# How crystals with the cubic perovskite structure compare in volume per atom, effective electron mass, band gap and formation energy

The volume per atom, effective electron mass, band gap and formation energy shown for these 6 crystals with the cubic perovskite structure are calculated values, obtained with SCAN in VASP.

| crystal | volume per atom (Å³) | electron mass (mₑ) | band gap (eV) | formation energy (eV/atom) |
|---|---|---|---|---|
| CsCdBr3 | 33.81 | 0.18 | 1.33 | -1.56 |
| TiGeO3 | 11.46 | 0.29 | 2.29 | -2.19 |
| CsCaBr3 | 36.89 | 0.34 | 5.17 | -2.36 |
| CsZnF3 | 14.90 | 0.42 | 4.49 | -2.75 |
| MgTiO3 | 11.06 | 0.34 | 2.34 | -2.82 |
| BaZrO3 | 14.90 | 0.50 | 3.67 | -3.69 |

Where the effective electron mass is larger, the formation energy is usually lower. CsZnF3 and MgTiO3 do not fit the pattern. The effective electron mass of CsZnF3, 0.42 mₑ, is larger than that of MgTiO3, 0.34 mₑ, but its formation energy is higher: -2.75 eV/atom versus -2.82 eV/atom.